## Density, maximum atomic spin moment, formation energy and degree of spin polarisation near the Fermi level computed for crystals of four elements

The table lists 10 crystals of four elements with their density, maximum atomic spin moment, formation energy and degree of spin polarisation near the Fermi level. Every value comes from my PBEsol calculations in VASP.

```
crystal             density (g/cm³)  max. spin moment of an atom (μB)  formation energy (eV/atom)  degree of spin polarisation (%)
LiMn2InO4 (Pmm2)               5.67                               4.4                     −1.4901                               49
NbMnB2O6 (R-3)                 4.47                               4.4                     −2.2551                              100
Mn3FeNiPd3 (Imm2)              9.23                               3.7                      0.0091                               61
BaCaMn2Bi4 (P4mm)              8.21                               3.6                     −0.2574                               15
BaCr2Sb2S (P4/mmm)             6.12                               3.2                     −0.4842                               43
FeNi5PdRe (P4/mmm)            11.51                               3.0                      0.0310                               34
Mn3Fe3GeSn (P-6m2)             8.83                               1.8                      0.0077                               24
CeLu2YO6 (R32)                 8.14                               0.9                     −3.5288                              100
Y2TiCoO6 (Fm-3m)               5.91                               0.7                     −2.7165                               78
Zr2VCN2 (I4mm)                 6.79                               0.4                     −1.2769                               19
```

I get the highest formation energy for FeNi5PdRe (0.0310 eV/atom) and the lowest formation energy for CeLu2YO6 (−3.5288 eV/atom). I see a general trend: a higher density usually comes with a higher formation energy. An exception I noticed is CeLu2YO6: its density of 8.14 g/cm³ is above the 5.67 g/cm³ of LiMn2InO4, but its formation energy, −3.5288 eV/atom, is lower than the −1.4901 eV/atom I get for LiMn2InO4. For the 4 crystals that contain oxygen I get a mean formation energy of −2.4976 eV/atom, against −0.3285 eV/atom for all the others.